Calculated electron affinity and band gap are tabulated for 10 films that contain chlorine. Calculations were done with SCAN in VASP. Prior to these calculations, all structures had been relaxed with PBEsol.

```
crystal          crystal structure                    film  electron affinity (eV)  band gap (eV)
Mg2AsCl(11-20)                 R3m                   8.7 Å                   4.220          1.264
Rb2PdCl6(111)                Fm-3m                   5.7 Å                   5.209          1.860
LiInAsCl(11-20)                R3m                   4.2 Å                   3.203          2.393
Mg3H2I2Cl2(100)                  –   7 Å, I at the surface                   3.034          2.867
Na4H2ICl(11-20)                  –   7 Å, I at the surface                   1.664          3.882
Na2HCl(11-20)                    –  7 Å, Cl at the surface                   1.135          3.909
RbGeCl3(100)                P2_1/m                  16.4 Å                   2.013          4.089
KTlCl2(10-10)                P-3m1                  15.0 Å                   2.261          4.130
Mg3H2Cl4(100)                    –  7 Å, Cl at the surface                   2.734          5.049
NaCl(001)                rock salt                   5.6 Å                   1.253          5.929
```

A larger band gap mostly goes with a smaller electron affinity here. Against this trend, the electron affinity of Mg3H2Cl4(100) (2.734 eV) is larger than that of Na4H2ICl(11-20) (1.664 eV), even though the band gap of Mg3H2Cl4(100) (5.049 eV) is larger than that of Na4H2ICl(11-20) (3.882 eV). At 5.209 eV, the electron affinity of Rb2PdCl6(111) is the largest in the table. The smallest is that of Na2HCl(11-20), at 1.135 eV.